### Elastic constant C44 and heat capacity at 300 K, computed for crystals of space group P4/mmm that contain nitrogen

Calculations with PBEsol in VASP gave the elastic constant C44 and heat capacity at 300 K of 15 crystals of space group P4/mmm that contain nitrogen shown in the table.

| crystal | C44 (GPa) | isobaric heat capacity at 300 K (J/(K·mol of atoms)) |
|---|---|---|
| ScInN2 | 129.08 | 20.7 |
| TiAlN2 | 194.14 | 18.0 |
| ScAlN2 | 201.35 | 19.0 |
| GaAlN2 | 254.33 | 18.6 |
| Hf2CN | 184.83 | 19.4 |
| ZrHf3N4 | 129.38 | 20.0 |
| TiTaCN | 171.24 | 18.8 |
| HfTiN2 | 141.84 | 19.7 |
| SrCa2SbN | 41.83 | 23.4 |
| ZrHfN2 | 122.56 | 20.0 |
| Hf3TiN4 | 132.04 | 19.9 |
| HfTaCN | 152.76 | 19.4 |
| Ti2CN | 199.39 | 17.8 |
| LuTiN2 | 165.72 | 20.5 |
| Zr2CN | 163.62 | 19.5 |

Crystals with a higher heat capacity at 300 K tend to have a lower elastic constant C44. LuTiN2 departs from the tendency relative to HfTiN2: heat capacity at 300 K 20.5 J/(K·mol of atoms) against 19.7 J/(K·mol of atoms), elastic constant C44 165.72 GPa against 141.84 GPa. Its elastic constant C44 is thus higher although its heat capacity at 300 K is higher. Mean heat capacity at 300 K: 18.5 J/(K·mol of atoms) for the 3 crystals that contain aluminium, 19.9 J/(K·mol of atoms) for the rest. Series with one element changing down a group: Ti2CN 17.8 J/(K·mol of atoms), Zr2CN 19.5 J/(K·mol of atoms), Hf2CN 19.4 J/(K·mol of atoms). Heat capacity at 300 K is not monotonic. Heat capacity at 300 K: maximum 23.4 J/(K·mol of atoms) for SrCa2SbN, minimum 17.8 J/(K·mol of atoms) for Ti2CN.